**Films that contain nickel and their surface energy and density of states near the Fermi level**

The table below lists surface energy and density of states near the Fermi level for 9 films that contain nickel. All values were calculated with PBE in FLEUR.

| crystal | crystal structure | film | surface energy (J/m²) | DOS within 0.2 eV of the Fermi level (states/eV per atom) |
|---|---|---|---|---|
| FeNi3(100) | I4/mmm | 3.5 Å | 2.28 | 1.23 |
| NbNi3(100) | I4/mmm | 5.5 Å | 2.56 | 1.20 |
| Al2NiRu(110) | P4/mmm | 8.5 Å | 1.92 | 0.54 |
| NiRu(101) | P4/mmm | 8.5 Å | 2.03 | 1.49 |
| CoNiMo2(110) | Pmmm | 4.3 Å | 2.37 | 1.31 |
| Ga3Ni2(0001) | P-3m1 | 9.9 Å | 1.34 | 0.38 |
| Ni2AuSn(110) | Heusler | 8.8 Å | 0.97 | 0.65 |
| LiAl2Ni(110) | Heusler | 8.3 Å | 1.19 | 0.39 |
| NiCu5(110) | C2/m | 9.8 Å | 1.69 | 0.39 |

The density of states near the Fermi level of NiRu(101) is the highest here, 1.49 states/eV per atom. The density of states near the Fermi level of Ga3Ni2(0001) is the lowest, 0.38 states/eV per atom. Crystals with a higher surface energy mostly have a higher density of states near the Fermi level as well. It is a tendency, not a strict rule. Compare NbNi3(100) with NiRu(101). NbNi3(100) has the higher surface energy of the two, 2.56 J/m² against 2.03 J/m². Its density of states near the Fermi level is still lower, 1.20 states/eV per atom against 1.49 states/eV per atom.